For 17 crystals that contain zinc, the minimum direct gap and effective electron mass given below were calculated with LDA (VWN) using FLEUR. The structures used here had first been relaxed with PBEsol. The mean atomic mass needs no calculation beyond the formula itself.

```
crystal       structure  mean atomic mass (u)  minimum direct gap (eV)  electron mass (mₑ)
Ca2ZnMoO6          I4/m                 33.75                    2.168                2.03
Ca2ZnN2          I4/mmm                 34.71                    1.015                1.25
ZnBeS2             P3m1                 34.63                    3.052                0.46
ZnF2             rutile                 34.46                    3.380                0.42
ZnBeS2            P-4m2                 34.63                    3.013                0.40
ZnCd2F6           P-3m1                 44.91                    3.272                0.37
ZnPbSe2            P3m1                107.63                    1.255                0.34
ZnSiO3              R32                 28.29                    3.671                0.33
CaZn2P2           P-3m1                 46.56                    0.923                0.32
LiZnP      half-Heusler                 34.43                    1.538                0.32
Mg3ZnO4           Pm-3m                 25.29                    3.366                0.28
ZnO         zinc blende                 40.69                    0.644                0.12
MgZnSe2            P3m1                 61.91                    1.450                0.12
ZnCd2S3            P3m1                 64.40                    1.012                0.12
MgZnSe2             R3m                 61.91                    1.440                0.12
ZnCdSeS            Pmm2                 72.21                    0.768                0.09
ZnSe        zinc blende                 72.18                    1.107                0.08
```

A larger minimum direct gap tends to go with a lower mean atomic mass in this table. The tendency does not hold for ZnPbSe2 and ZnO. Although ZnPbSe2 has the larger minimum direct gap, 1.255 eV compared with 0.644 eV, its mean atomic mass of 107.63 u is higher than the 40.69 u of ZnO.

A second case of this kind involves ZnCd2F6 and LiZnP. Here ZnCd2F6 has the larger minimum direct gap (3.272 eV versus 1.538 eV), and still the mean atomic mass of ZnCd2F6, 44.91 u, is higher than that of LiZnP, 34.43 u. Averaged over the 5 crystals that contain selenium, the minimum direct gap is 1.204 eV. For the remaining crystals the mean is 2.255 eV.